# Table of formation energy and mean nearest-neighbour distance for crystals that contain tantalum

For 15 crystals that contain tantalum, the table gives formation energy and mean nearest-neighbour distance as calculated with rVV10 in the unnamed plane-wave code. The formula alone fixes the mean atomic mass, so it is not a result of the calculations.

```
crystal         structure  mean atomic mass (u)  formation energy (eV/atom)  mean nearest-neighbour distance (Å)
TaPtTe4              P2/m                 147.7                     -0.1840                                2.789
Ta3WTe6Se2           P3m1                 137.5                     -0.2611                                2.756
TaMoTe4             P-6m2                 131.2                     -0.2025                                2.801
TaSnPbC               R3m                 129.7                      0.2854                                2.392
Hf3TaTeSe7           P3m1                 116.4                     -1.0446                                2.705
TaTeS                 R3m                 113.5                     -0.6706                                2.615
TaCrTe2Se2          P-6m2                 107.7                     -0.3561                                2.676
Ta2NbWTe3Se2S3       P3m1                 106.3                     -0.6137                                2.618
Ta2W2Se5S3           P3m1                 101.7                     -0.7297                                2.548
TaC                  P3m1                  96.5                      0.5558                                2.008
TaNbPdSe6              Cm                  94.9                     -0.6364                                2.574
TaSiSnC              P3m1                  84.9                      0.5811                                2.247
TaS2             P6_3/mmc                  81.7                     -1.1542                                2.500
Ta2Si4C5             R-3m                  48.6                      0.0063                                1.970
TaSi2C3              P3m1                  45.5                      0.4868                                1.873
```

The largest mean nearest-neighbour distance in the table belongs to TaMoTe4, 2.801 Å, the smallest to TaSi2C3, 1.873 Å. Mean atomic mass and mean nearest-neighbour distance tend to rise together, with a higher mean atomic mass mostly paired with a larger mean nearest-neighbour distance. One exception is TaSnPbC. Its mean atomic mass is higher than that of Ta2NbWTe3Se2S3, 129.7 u against 106.3 u, but its mean nearest-neighbour distance is smaller, 2.392 Å against 2.618 Å. The tendency also fails for TaC and TaS2: with 96.5 u against 81.7 u, TaC has a higher mean atomic mass, while its mean nearest-neighbour distance of 2.008 Å is smaller than TaS2's 2.500 Å.